A table of effective hole mass, volume per atom and minimum direct gap for crystals that contain sodium

The table below lists the effective hole mass, volume per atom and minimum direct gap of 6 crystals that contain sodium, calculated with PW91 in SIESTA 5.4.2. Unlike the other columns, the mean atomic mass comes from the chemical formula, not from the calculations.

```
crystal     structure  mean atomic mass (u)  hole mass (mₑ)  volume per atom (Å³)  minimum direct gap (eV)
NaLiS    half-Heusler                  20.7           0.899                20.224                    3.067
NaF         CsCl type                  21.0           2.696                11.586                    6.100
NaCl        CsCl type                  29.2           1.287                21.091                    4.586
Na2Se    antifluorite                  41.7           0.782                26.957                    2.100
Na3LiI4         P-43m                  72.9           1.361                42.928                    4.024
NaI         CsCl type                  74.9           0.765                32.622                    2.759
```

There is a clear tendency in the table. Crystals whose effective hole mass is larger usually have a minimum direct gap that is larger. NaI and Na2Se break the rule: Na2Se has a larger effective hole mass (0.782 mₑ against 0.765 mₑ) and still a smaller minimum direct gap (2.100 eV against 2.759 eV). The largest effective hole mass in the table belongs to NaF (2.696 mₑ), the smallest to NaI (0.765 mₑ).

PW91 usually gives volumes slightly larger than measured ones, so its densities come out slightly too low.